Below are the lattice parameter a, density of states near the Fermi level and density of 6 crystals of space group P-31m. The values are results of PBE calculations carried out with SIESTA.

```
crystal   a (Å)  DOS within 0.2 eV of the Fermi level (states/eV per atom)  density (g/cm³)
Ta2N     5.3155                                                       0.34             15.4
Nb2N     5.3211                                                       0.41              8.1
V2N      4.9058                                                       0.56              6.1
Fe2N     4.7421                                                       0.98              7.4
Cr2N     4.7713                                                       1.06              6.8
Mn6O     4.5634                                                       1.18              8.0
```

Of all crystals in the table, Nb2N has the largest lattice parameter a, at 5.3211 Å. Mn6O has the smallest, at 4.5634 Å. For most crystals in the table, a larger lattice parameter a corresponds to a lower density of states near the Fermi level. One exception is Nb2N. Its lattice parameter a is larger than that of Ta2N (5.3211 Å against 5.3155 Å), but its density of states near the Fermi level, 0.41 states/eV per atom, is higher than that of Ta2N, 0.34 states/eV per atom.